Crystals of four elements: Young's modulus and volume per atom from calculations

Let's start with the table. It holds the Young's modulus and volume per atom of 14 crystals of four elements, all computed with LDA in CP2K 2026.2.

| crystal | structure | Young's modulus (GPa) | volume per atom (Å³) |
|---|---|---|---|
| CdHgTeS | Pmm2 | 39.6 | 28.898 |
| LaYGeI2 | R3m | 40.6 | 32.902 |
| Ag2HgSiTe4 | I-42m | 42.6 | 30.175 |
| Al4TeSeS2 | P3m1 | 49.6 | 23.764 |
| Bi4Te4SeS | P2/m | 59.6 | 30.700 |
| Cu2HgSiTe4 | Aem2 | 62.5 | 27.089 |
| Zn3HgTe3S | Pmm2 | 63.0 | 26.525 |
| Al2GaInSb4 | Pm | 74.5 | 29.495 |
| AlGaBiAs | I2_12_12_1 | 84.5 | 26.118 |
| Al2In2As3P | Amm2 | 91.8 | 24.131 |
| Al3Ga3SbAs5 | P3m1 | 101.8 | 23.195 |
| Al2Ga2SbP3 | Pm | 116.6 | 21.672 |
| AlGaAsP | I2_12_12_1 | 120.8 | 21.030 |
| ZrTiCo2Bi2 | P-4m2 | 162.1 | 18.066 |

As a rough pattern, crystals with a larger volume per atom tend to have a lower Young's modulus, though not every pair follows it. Al2GaInSb4 and Al4TeSeS2 go against the trend. Al2GaInSb4 has the larger volume per atom of the two (29.495 Å³ versus 23.764 Å³), but its Young's modulus of 74.5 GPa is higher than the 49.6 GPa we get for Al4TeSeS2. Comparing Bi4Te4SeS with CdHgTeS likewise goes against the trend. With 30.700 Å³, Bi4Te4SeS has a larger volume per atom than CdHgTeS at 28.898 Å³, but Bi4Te4SeS ends up with a Young's modulus of 59.6 GPa, which is higher than the 39.6 GPa we get for CdHgTeS.

Keep in mind that volumes from LDA are usually slightly smaller than measured ones, which makes the densities slightly too high.